# Table of band gap and maximum zone-centre phonon frequency without LO shift, crystals that contain silicon

For 13 crystals that contain silicon, band gap and maximum zone-centre phonon frequency without LO shift were computed. The method was GFN1-xTB, and the program was tblite. The table shows the results. The mean atomic mass comes from the formula, not from the calculations.

| crystal | structure | band gap (eV) | max. phonon at Γ, no LO shift (cm⁻¹) | mean atomic mass (u) |
|---|---|---|---|---|
| SiGe10Sn | Pm | 0.000 | 317.6 | 73 |
| Si4Ge3Sn | Pmm2 | 0.000 | 354.3 | 56 |
| SiGe | Ama2 | 0.185 | 429.5 | 50 |
| Si3SnC4 | P-43m | 2.101 | 726.7 | 31 |
| TiSi3C4 | Amm2 | 0.965 | 734.2 | 23 |
| Si5Ge3SnC3 | P3m1 | 0.000 | 761.8 | 43 |
| HfSi5C6 | Pm | 1.337 | 818.8 | 33 |
| ZrSi5N8 | I-4 | 1.845 | 838.9 | 25 |
| ZrSi4GeN8 | I-4 | 2.094 | 848.1 | 28 |
| Si7GeSnC7 | P3m1 | 0.000 | 855.1 | 30 |
| ZrSi5N8 | F-43m | 2.048 | 888.5 | 25 |
| Si5SnN8 | I-4 | 2.595 | 896.4 | 27 |
| Si4SnC7 | P-6 | 0.714 | 1122.3 | 26 |

Crystals with a higher mean atomic mass mostly have a lower maximum zone-centre phonon frequency without LO shift. Si7GeSnC7 does not follow this. Its mean atomic mass is higher than that of TiSi3C4, 30 u against 23 u. Yet its maximum zone-centre phonon frequency without LO shift is higher: 855.1 cm⁻¹ against 734.2 cm⁻¹. Si5SnN8 and ZrSi5N8 (I-4) likewise do not follow the tendency. For Si5SnN8, the mean atomic mass is 27 u. For ZrSi5N8 (I-4), it is 25 u. The maximum zone-centre phonon frequency without LO shift is 896.4 cm⁻¹ for Si5SnN8 and 838.9 cm⁻¹ for ZrSi5N8 (I-4). So Si5SnN8 has the higher mean atomic mass, but its maximum zone-centre phonon frequency without LO shift is higher. 6 crystals contain germanium. Their mean maximum zone-centre phonon frequency without LO shift is 594.4 cm⁻¹. For the others it is 860.8 cm⁻¹.